The mean nearest-neighbour distance, transverse speed of sound and Poisson's ratio of crystals that contain aluminium

Listed below are the mean nearest-neighbour distance, transverse speed of sound and Poisson's ratio of 10 crystals that contain aluminium, as calculated in SevenNet 0.13.0 with SevenNet-l3i5.

| crystal | structure | mean nearest-neighbour distance (Å) | transverse speed of sound (km/s) | Poisson's ratio |
|---|---|---|---|---|
| Al2In4As3P3 | P3m1 | 2.53 | 2.6 | 0.284 |
| YAl3N4 | Cmmm | 2.08 | 4.1 | 0.336 |
| Sc2AlGaO6 | P-6m2 | 1.96 | 4.5 | 0.301 |
| Ti3Nb3Al2C4 | P-3m1 | 2.27 | 4.0 | 0.288 |
| Al2In2As3P | Amm2 | 2.50 | 2.6 | 0.287 |
| AlAgPtIr | P4mm | 2.67 | 1.8 | 0.379 |
| Al2B2SbAs3 | Cm | 2.23 | 2.7 | 0.272 |
| ScAlSiO | R-3m | 2.12 | 3.1 | 0.347 |
| AlGa3Ag4Te8 | C2 | 2.70 | 1.5 | 0.350 |
| AlGa2P3 | I-4m2 | 2.38 | 3.4 | 0.281 |

The mean nearest-neighbour distance and the transverse speed of sound tend to move in opposite directions: crystals with a larger mean nearest-neighbour distance mostly show a lower transverse speed of sound. The tendency does not hold for Ti3Nb3Al2C4 and ScAlSiO. The mean nearest-neighbour distance is 2.27 Å for Ti3Nb3Al2C4 and 2.12 Å for ScAlSiO, but the transverse speed of sound of Ti3Nb3Al2C4, 4.0 km/s, is higher than the 3.1 km/s of ScAlSiO. Another case of this kind concerns AlGa2P3 and Al2B2SbAs3. Of the two, AlGa2P3 has the larger mean nearest-neighbour distance, 2.38 Å as opposed to 2.23 Å, whereas its transverse speed of sound is higher: 3.4 km/s against 2.7 km/s for Al2B2SbAs3.